For 8 films that contain aluminium, the table gives the electron affinity and band gap as calculated with HSE03 in the unnamed plane-wave code. The geometries used here were relaxed with PBEsol beforehand.

```
crystal               crystal structure                     film  electron affinity (eV)  band gap (eV)
Li10V3Al5Co2O20(100)                  –  10 Å, Co at the surface                   3.870           0.38
ScAlGaN3(11-20)                    P3m1                    4.8 Å                   2.723           2.23
AlGa4P5(11-20)                      R3m                    5.8 Å                   4.966           0.84
AlInP2(010)                      Pmc2_1                   13.8 Å                   3.738           1.98
AlIn4As2P3(11-20)                   R3m                    8.3 Å                   3.789           1.74
Li2VAlO4(100)                         –   10 Å, V at the surface                   1.555           2.65
AlBiO3(11-20)                       R-3                   10.1 Å                   3.012           3.57
TaAlO4(001)                        C2/m                   12.3 Å                   2.510           5.26
```

Electron affinity and band gap mostly run opposite: a larger electron affinity usually comes with a smaller band gap. AlGa4P5(11-20) goes against this: its electron affinity is larger than that of Li10V3Al5Co2O20(100) (4.966 eV against 3.870 eV), yet its band gap is larger (0.84 eV against 0.38 eV). TaAlO4(001) has the largest band gap in the table, 5.26 eV, and Li10V3Al5Co2O20(100) the smallest band gap, 0.38 eV.